This table gives the Poisson's ratio and Debye temperature of 17 crystals with the cubic perovskite structure. The figures were calculated, using LDA within Quantum ESPRESSO.

| crystal | Poisson's ratio | elastic Debye temperature (K) |
|---|---|---|
| CaTlCl3 | 0.325 | 200.5 |
| CsCaCl3 | 0.280 | 248.9 |
| NaMoSe3 | 0.364 | 253.0 |
| RbCaCl3 | 0.295 | 259.1 |
| LiPbH3 | 0.316 | 267.6 |
| RbAgF3 | 0.377 | 272.6 |
| TaAgO3 | 0.325 | 465.6 |
| PbTiO3 | 0.281 | 511.9 |
| PbGeO3 | 0.244 | 522.8 |
| BaNbO3 | 0.278 | 544.6 |
| BaZrO3 | 0.253 | 548.0 |
| SiPbO3 | 0.253 | 591.3 |
| NaTaO3 | 0.268 | 604.7 |
| KTaO3 | 0.242 | 622.1 |
| NaMoO3 | 0.293 | 692.3 |
| CaGeO3 | 0.235 | 770.3 |
| CaSiO3 | 0.217 | 1007.6 |

There is a tendency, rather than a strict rule, for a higher Poisson's ratio to accompany a lower Debye temperature. Compare NaMoO3 with PbGeO3. The Poisson's ratio is 0.293 for NaMoO3 and 0.244 for PbGeO3, so NaMoO3 has the higher Poisson's ratio, but its Debye temperature is higher: 692.3 K against 522.8 K.